For 10 tellurium vacancies, the gap between filled and empty levels, outward shift of the neighbours and maximum shift of a host atom were calculated with rVV10, using the unnamed plane-wave code. The results are given in the following table.

<table>
<tr><th>crystal</th><th>crystal structure</th><th>defect</th><th>gap between filled and empty levels (eV)</th><th>mean outward shift of neighbours (Å)</th><th>max. shift of a host atom (Å)</th></tr>
<tr><td>Mo2Te3Se</td><td>P3m1</td><td>Te vacancy (site 3 of 3), cell of 23 atoms</td><td>0.000</td><td>−0.05</td><td>0.06</td></tr>
<tr><td>GeSb2Te3Se</td><td>R3m</td><td>Te vacancy (next to 6 Sb), −1.5% biaxial strain in the (0001) plane, cell of 27 atoms</td><td>0.030</td><td>−0.15</td><td>0.67</td></tr>
<tr><td>Mo2Te3S</td><td>P3m1</td><td>Te vacancy (site 1 of 3), cell of 23 atoms</td><td>0.111</td><td>−0.11</td><td>0.14</td></tr>
<tr><td>Mo4Te5Se3</td><td>Cm</td><td>Te vacancy (site 3 of 5), cell of 23 atoms</td><td>0.124</td><td>−0.09</td><td>0.10</td></tr>
<tr><td>WMo3Te8</td><td>Imm2</td><td>Te vacancy (site 2 of 4), cell of 23 atoms</td><td>0.139</td><td>−0.09</td><td>0.10</td></tr>
<tr><td>GeBi2Te4</td><td>R3m</td><td>Te vacancy (next to 3 Bi and 3 Ge), cell of 27 atoms</td><td>0.195</td><td>−0.09</td><td>0.19</td></tr>
<tr><td>GeBiSb3Te7</td><td>P3m1</td><td>Te vacancy (site 5 of 7), cell of 35 atoms</td><td>0.301</td><td>−0.06</td><td>0.66</td></tr>
<tr><td>Sc2Ge2Te5</td><td>P-3m1</td><td>Te vacancy (next to 3 Ge and 3 Sc), cell of 35 atoms</td><td>0.456</td><td>−0.19</td><td>0.61</td></tr>
<tr><td>AlGa2Te3</td><td>C2/m</td><td>Te vacancy (next to 3 Ga), cell of 35 atoms</td><td>0.635</td><td>−0.17</td><td>0.80</td></tr>
<tr><td>ThTe2I2</td><td>C2/m</td><td>Te vacancy (site 2 of 2), cell of 29 atoms</td><td>0.658</td><td>−1.35</td><td>1.35</td></tr>
</table>

Among these crystals the outward shift of the neighbours is largest for the Te vacancy in Mo2Te3Se (−0.05 Å) and smallest for the Te vacancy in ThTe2I2 (−1.35 Å). The data indicate that a smaller outward shift of the neighbours is usually found alongside a larger maximum shift of a host atom. One departure from this concerns the Te vacancy in GeBiSb3Te7 and the Te vacancy in Mo2Te3S. Although the maximum shift of a host atom of the Te vacancy in GeBiSb3Te7 is larger, at 0.66 Å against 0.14 Å, its outward shift of the neighbours is larger, at −0.06 Å against −0.11 Å.